Here we collect calculated surface energy, work function and density of states near the Fermi level for 13 films with (11-20) faces. The calculations used PBEsol and were run in VASP 6.6.1.

| crystal | crystal structure | film | surface energy (J/m²) | work function (eV) | DOS within 0.2 eV of the Fermi level (states/eV per atom) |
|---|---|---|---|---|---|
| CdCuS2(11-20) | P3m1 | 7.6 Å | 0.4 | 5.719 | 0.508 |
| CoPt(11-20) | R-3m | 8.0 Å | 2.4 | 4.959 | 1.288 |
| Co3Ge2(11-20) | P-6m2 | 7.8 Å | 1.7 | 4.895 | 1.075 |
| Si2GeC(11-20) | R3m | 5.0 Å | 0.8 | 4.885 | 0.303 |
| Fe2Ni2AsP(11-20) | R-3m | 7.4 Å | 1.5 | 4.696 | 0.670 |
| Al5NiCuPt2(11-20) | P3m1 | 8.1 Å | 1.5 | 4.592 | 0.525 |
| GaCu2Bi(11-20) | P-6m2 | 8.1 Å | 0.8 | 4.502 | 0.539 |
| FeNiCu(11-20) | P3m1 | 6.2 Å | 2.4 | 4.440 | 0.869 |
| AlAuSn2(11-20) | P-3m1 | 6.8 Å | 0.7 | 4.379 | 0.478 |
| TaSi2C3(11-20) | P3m1 | 9.5 Å | 2.2 | 4.233 | 0.188 |
| Ta2CS(11-20) | R-3m | 11.3 Å | 2.3 | 4.024 | 0.502 |
| HfVN2(11-20) | P-6m2 | 8.8 Å | 2.4 | 3.887 | 0.547 |
| SrLa(11-20) | WC type | 11.6 Å | 0.6 | 2.587 | 1.913 |

For this set of crystals, the work function does not follow the surface energy in any obvious way. The work function ranges from 2.587 eV for SrLa(11-20) to 5.719 eV for CdCuS2(11-20).